For 13 crystals that contain niobium, the band gaps were calculated with G0W0@LDA using ABINIT 10.8.3. The results are given below. Structural relaxation preceded these calculations and was carried out with PBEsol. The mean atomic mass is not a calculated result but follows from the formula.

| crystal | structure | mean atomic mass (u) | band gap (eV) |
|---|---|---|---|
| LiNbO3 | Amm2 | 30 | 4.202 |
| LiNbO3 | R3m | 30 | 4.443 |
| NaNbO3 | Amm2 | 33 | 3.611 |
| NaNbO3 | R3m | 33 | 3.824 |
| KNbO3 | P4mm | 36 | 2.893 |
| KNbO3 | Amm2 | 36 | 3.369 |
| KNbO3 | Pm | 36 | 3.322 |
| KNbO3 | R3m | 36 | 3.586 |
| KNbO3 | cubic perovskite | 36 | 2.579 |
| RbNbO3 | Amm2 | 45 | 3.677 |
| NbInO4 | Cmmm | 45 | 3.478 |
| NbSbO4 | Cmmm | 46 | 0.885 |
| AgNbO3 | cubic perovskite | 50 | 2.625 |

As a rule, though with exceptions, the crystals with a larger band gap have a lower mean atomic mass. The tendency does not hold for RbNbO3 and KNbO3 (P4mm). Although RbNbO3 has the larger band gap, 3.677 eV compared with 2.893 eV, its mean atomic mass of 45 u is higher than the 36 u of KNbO3 (P4mm). Likewise, NbInO4 has a larger band gap than KNbO3 (cubic perovskite) (3.478 eV and 2.579 eV, respectively), while the mean atomic mass of NbInO4 (45 u) is higher than that of KNbO3 (cubic perovskite) (36 u).